# Formation energy and volume per atom in crystals of space group P-6m2

Calculations with PBE in CP2K 2026.2 give the formation energy and volume per atom shown here. The set holds 7 crystals of space group P-6m2. The mean atomic mass is not a calculated result. It follows from the formula.

\begin{tabular}{lrrr}
\hline
crystal & formation energy (eV/atom) & volume per atom (Å³) & mean atomic mass (u) \\
\hline
HfW5N6 & -0.235 & 10.426 & 98.5 \\
NbVPC & -0.778 & 12.410 & 46.7 \\
Sc2ZnPbO6 & -2.051 & 12.992 & 45.8 \\
TaCrWC & 0.030 & 13.141 & 107.2 \\
Au2PtIr & 0.261 & 16.452 & 195.3 \\
CuPd2Sn & -0.079 & 18.901 & 98.8 \\
Cd3Pb3B2C2 & 1.176 & 20.423 & 100.4 \\
\hline
\end{tabular}

Crystals with a larger volume per atom mostly have a higher formation energy as well. The trend is not strict. Take Sc2ZnPbO6 and HfW5N6. Sc2ZnPbO6 has the larger volume per atom, 12.992 Å³ against 10.426 Å³. But its formation energy is lower, -2.051 eV/atom against -0.235 eV/atom.